Below are effective hole mass, band gap and density for 7 crystals that contain oxygen. Every value is a calculated result. The calculations used optB86b-vdW and were run in VASP 6.6.1.

```
crystal            structure  hole mass (mₑ)  band gap (eV)  density (g/cm³)
SnO2                  rutile           1.432            0.8             6.74
Ca2ZnO3                P-6m2           1.920            1.5             3.60
PbZrO3                  P4mm           0.591            2.2             7.87
TiSiN2O                   Cc           2.125            2.5             2.82
YAlO3       cubic perovskite           0.750            2.9             5.41
Al3Ga3WO12                R3           2.253            3.0             6.02
CO2                     Cmce           2.872            6.5             1.73
```

Of all crystals in the table, PbZrO3 has the highest density, with 7.87 g/cm³. CO2 has the lowest, with 1.73 g/cm³. As a rule, the density is lower in crystals whose effective hole mass is larger. Compare Al3Ga3WO12 with Ca2ZnO3. The effective hole mass is 2.253 mₑ for Al3Ga3WO12 and 1.920 mₑ for Ca2ZnO3, so it is larger for Al3Ga3WO12. The density is 6.02 g/cm³ for Al3Ga3WO12 and 3.60 g/cm³ for Ca2ZnO3, which is higher for Al3Ga3WO12.